**Surface energy and mean nearest-neighbour distance for a set of films that contain oxygen**

The table below lists the surface energy and mean nearest-neighbour distance of 11 films that contain oxygen, as calculated with rigid-ion Morse in LAMMPS 22 Jul 2025.

\begin{tabular}{lrrrr}
\hline
crystal & crystal structure & film & surface energy (J/m²) & mean nearest-neighbour distance (Å) \\
\hline
ZrTiO4(100) & C2/m & 15.4 Å & 1.63 & 1.9581 \\
Li2O(311) & antifluorite & 9.7 Å & 1.45 & 1.9412 \\
Mg2ZnO3(10-10) & P-3m1 & 7.7 Å & 2.77 & 1.9681 \\
ZrO2(001) & I4\_1/amd & 8.0 Å & 1.69 & 2.0880 \\
CaO(110) & rock salt & 10.2 Å & 1.47 & 2.3538 \\
SnO2(100) & I4\_1/amd & 6.0 Å & 1.76 & 1.9617 \\
MgSnO3(0001) & R-3 & 4.8 Å & 0.92 & 1.9732 \\
MgO(110) & zinc blende & 21.2 Å & 1.28 & 1.9719 \\
MgZn3O4(010) & Cm & 6.5 Å & 1.27 & 1.9292 \\
GeO2(100) & rutile & 17.7 Å & 2.10 & 1.8566 \\
Cu2O(111) & Pn-3m & 7.4 Å & 0.73 & 1.8383 \\
\hline
\end{tabular}

If the crystals are sorted by surface energy, the values of mean nearest-neighbour distance show no recognisable trend. A similar surface energy does not guarantee a similar mean nearest-neighbour distance. For Li2O(311) and CaO(110), the surface energy is 1.45 J/m² and 1.47 J/m², but the mean nearest-neighbour distance is 1.9412 Å and 2.3538 Å.